For 7 crystals that contain sulfur, I give the volume per atom, band gap and formation energy below. These are calculated values, obtained with HSE06 as implemented in the unnamed plane-wave code. The mean atomic mass is not a calculated result. It follows directly from the formula.

| crystal | structure | volume per atom (Å³) | band gap (eV) | mean atomic mass (u) | formation energy (eV/atom) |
|---|---|---|---|---|---|
| Ga2Cu2TeS3 | C2 | 20.92 | 1.81 | 61.3 | -0.621 |
| VGeS4 | I4_1md | 18.74 | 0.00 | 42.0 | -0.391 |
| BeCu3S4 | P-43m | 16.64 | 0.00 | 41.0 | -0.351 |
| Cd3Hg2SeS4 | I-4m2 | 26.35 | 1.01 | 94.6 | -0.579 |
| MgCdS2 | Cm | 24.03 | 3.12 | 50.2 | -1.178 |
| Y3Sb2S | P-3m1 | 26.58 | 0.00 | 90.4 | -1.638 |
| ZnS | P3m1 | 19.96 | 3.28 | 48.7 | -0.974 |

I see a tendency for a larger volume per atom to go with a lower formation energy. It is not without exceptions. I note an exception in Cd3Hg2SeS4 and ZnS. The volume per atom is 26.35 Å³ for Cd3Hg2SeS4 and 19.96 Å³ for ZnS, and the formation energy is -0.579 eV/atom and -0.974 eV/atom, so the formation energy of Cd3Hg2SeS4 is higher. For Cd3Hg2SeS4 and Y3Sb2S, a near match in volume per atom (26.35 Å³, 26.58 Å³) comes with a clear gap in formation energy (-0.579 eV/atom, -1.638 eV/atom). The formation energy is highest for BeCu3S4 and lowest for Y3Sb2S, at -0.351 eV/atom and -1.638 eV/atom respectively.